# Calculated maximum shift of a host atom and outward shift of the neighbours of point defects in crystals that contain germanium

The table below lists the maximum shift of a host atom and outward shift of the neighbours of 9 point defects in crystals that contain germanium, which I calculated with PBE in GPAW 26.7.0.

```
crystal     crystal structure                                               defect  max. shift of a host atom (Å)  mean outward shift of neighbours (Å)
TiPtGe           half-Heusler                         Ti vacancy, cell of 23 atoms                           0.04                                 0.004
Si13Ge3                    Cm           Ge vacancy (site 3 of 3), cell of 31 atoms                           0.32                                −0.246
SiGe                 wurtzite                  Si-on-Ge antisite, cell of 48 atoms                           0.05                                −0.045
Si6Ge5Sn                 P3m1           Ge vacancy (site 1 of 5), cell of 35 atoms                           0.33                                −0.312
Si5Ge7                     Cm           Si vacancy (site 4 of 5), cell of 35 atoms                           0.38                                −0.251
SrLi2HfGe2              P-62m                  Ge-on-Li antisite, cell of 36 atoms                           0.17                                 0.039
GeSnO4                   Cmmm  O vacancy (next to 1 Ge and 2 Sn), cell of 23 atoms                           0.18                                −0.085
Ge3Sn                    P3m1    Sn-on-Ge antisite (site 2 of 6), cell of 32 atoms                           0.11                                 0.109
Si5GeC4                    Cm            C vacancy (site 1 of 4), cell of 29 atoms                           0.34                                −0.115
```

At one end of the range in outward shift of the neighbours stands the Sn-on-Ge antisite in Ge3Sn with 0.109 Å, at the other the Ge vacancy in Si6Ge5Sn with −0.312 Å. On the whole, crystals with a larger outward shift of the neighbours have a smaller maximum shift of a host atom, though the rule is not strict. Not every pair fits. For the Ge-on-Li antisite in SrLi2HfGe2 and the Si-on-Ge antisite in SiGe the outward shift of the neighbours is 0.039 Å and −0.045 Å, the maximum shift of a host atom 0.17 Å and 0.05 Å, so the Ge-on-Li antisite in SrLi2HfGe2 has the larger maximum shift of a host atom in spite of its larger outward shift of the neighbours.